All entries in the table come from PBE calculations in VASP 6.6.1 and give the volume per atom and density of states near the Fermi level of 12 crystals of four elements.

| crystal | volume per atom (Å³) | DOS within 0.2 eV of the Fermi level (states/eV per atom) |
|---|---|---|
| Hf2Ti2VN5 (I4/mmm) | 10.42 | 0.510 |
| CaLi4CdSn2 (R-3m) | 20.55 | 0.273 |
| La2CoNiTe6 (R-3) | 26.36 | 0.607 |
| Al2NiAgRu (I4mm) | 14.30 | 0.503 |
| Al3Pt3BC (Amm2) | 14.94 | 0.368 |
| La2CuAgAs4 (P-4m2) | 21.98 | 0.231 |
| Sr2LuVO6 (P4/mmm) | 13.57 | 0.177 |
| TiCuPbO4 (I4mm) | 12.99 | 0.157 |
| HfTi3Si2Ge2 (Pmmm) | 16.22 | 0.580 |
| AlCdCoRu (P4mm) | 14.50 | 1.011 |
| Ni3PtSi2Ge2 (P4mm) | 13.40 | 0.330 |
| HfTiMoN3 (P3m1) | 10.50 | 0.530 |

The values of density of states near the Fermi level scatter without a clear dependence on volume per atom. Of all entries, AlCdCoRu has the highest density of states near the Fermi level, at 1.011 states/eV per atom, and TiCuPbO4 the lowest density of states near the Fermi level, at 0.157 states/eV per atom.